Calculated band gaps for crystals that contain nitrogen

We consider 11 crystals that contain nitrogen. Their band gaps were calculated with Quantum ESPRESSO at the PBE+D2 level and are listed below. Structural relaxation was carried out beforehand, with PBE. The mean atomic mass is included for reference. It is derived from the formula, not from the calculations.

| crystal | structure | mean atomic mass (u) | band gap (eV) |
|---|---|---|---|
| MoN | zinc blende | 55.0 | 0.000 |
| AlGa5In2As6N2 | Cm | 67.7 | 0.000 |
| Al3Ga3In2As6N2 | C2 | 62.3 | 0.000 |
| MoN | rock salt | 55.0 | 0.000 |
| In2PN | R3m | 68.7 | 0.000 |
| B2PN | R3m | 16.7 | 0.342 |
| YIn2N3 | P-3m1 | 60.1 | 0.728 |
| YAl2In3N6 | Cm | 47.6 | 0.863 |
| Al2GaInN4 | P-42m | 36.8 | 1.796 |
| Si3N4 | Fd-3m | 20.0 | 3.344 |
| BN | wurtzite | 12.4 | 5.217 |

As the band gap increases, the mean atomic mass mostly decreases. Compare YAl2In3N6 with B2PN. The band gap is larger for YAl2In3N6 (0.863 eV, against 0.342 eV), while the mean atomic mass of YAl2In3N6 is higher (47.6 u, against 16.7 u).